The table lists lattice parameter a, elastic constant C12 and density for 12 crystals with the zinc-blende structure. All values were calculated with GFN1-xTB in tblite 0.8.0.

```
crystal	a (Å)	C12 (GPa)	density (g/cm³)
BN	3.61	208.6	3.498
GeC	4.63	105.2	5.659
SiGe	5.70	57.4	3.614
BeSe	5.14	55.2	4.294
BP	4.57	92.0	2.899
SiSn	6.03	52.9	4.439
CuBr	5.81	46.5	4.861
TiC	4.57	157.6	4.154
CuI	6.19	46.5	5.327
BAs	4.71	92.0	5.452
CuCl	5.51	54.8	3.936
GeSn	6.09	54.4	5.618
```

Split the table by whether the crystals contain boron. The 3 that do have a mean elastic constant C12 of 130.9 GPa. The others average 70.1 GPa. Lattice parameter a and elastic constant C12 tend to move in opposite directions. Where the lattice parameter a is larger, the elastic constant C12 is mostly lower. An example that breaks the trend is GeSn, whose lattice parameter a of 6.09 Å is larger than the 5.81 Å of CuBr, but whose elastic constant C12 of 54.4 GPa is higher than the 46.5 GPa of CuBr.